# Crystals of space group P-4m2 that contain germanium: formation energy and density

The table below lists the formation energy and density of 10 crystals of space group P-4m2 that contain germanium. All values were calculated with PBE in VASP.

```
crystal	formation energy (eV/atom)	density (g/cm³)
NiPd2RuGe2	-0.30	9.705
Hf4Si2GeSnO16	-2.82	7.136
ZrHfGe2O8	-2.32	6.870
GeSnO4	-1.36	6.314
Li4Hf2SiGeO10	-2.64	5.237
ZnGeO2	-1.00	4.875
Ca3LaGe8	-0.47	4.780
Cs2Ge2Br3Cl3	-1.26	3.789
Li4Zr2SiGeO10	-2.60	3.743
Li4Ti2SiGeO10	-2.52	3.268
```

Among these crystals, the formation energy is highest for NiPd2RuGe2 (-0.30 eV/atom) and lowest for Hf4Si2GeSnO16 (-2.82 eV/atom). No clear tendency links the formation energy to the density in these results. For Li4Ti2SiGeO10 -2.52 eV/atom, Li4Zr2SiGeO10 -2.60 eV/atom, Li4Hf2SiGeO10 -2.64 eV/atom, where only one element is replaced by the next one down its group, the formation energy goes down with each step. A mean formation energy of -2.65 eV/atom is found for the 4 crystals that contain silicon, while the other crystals have a mean of -1.12 eV/atom.

PBE usually gives volumes slightly larger than measured ones, and so densities that are slightly too low. The calculations describe the crystals as they would be, but they do not show whether all of them can be made. Some exist only on paper.